**The mean nearest-neighbour distance and density of crystals of space group R3m that contain phosphorus from calculation**

We start with 7 crystals of space group R3m that contain phosphorus. Their mean nearest-neighbour distance and density were calculated with LDA in CP2K, and the table shows the results.

```
crystal     mean nearest-neighbour distance (Å)  density (g/cm³)
SnAs2P2I2                                2.7000            5.703
In4BiSbP2                                2.6114            5.939
Al3GaAsP3                                2.3562            3.226
AlIn4Sb3P2                               2.6275            5.230
SnBi2P2I2                                2.9042            7.244
SnSb2P2I2                                2.8583            6.052
MgCuPI                                   2.5366            4.663
```

A larger mean nearest-neighbour distance and a higher density tend to go together in these crystals, even if not every crystal fits the pattern. One exception is worth pointing out: SnAs2P2I2 has a larger mean nearest-neighbour distance than In4BiSbP2 (2.7000 Å against 2.6114 Å), but its density is lower, 5.703 g/cm³ compared with 5.939 g/cm³. SnBi2P2I2 stands out with the largest mean nearest-neighbour distance in the table (2.9042 Å), while the smallest mean nearest-neighbour distance belongs to Al3GaAsP3 (2.3562 Å). LDA usually gives volumes slightly smaller than measured, and so densities that are slightly too high.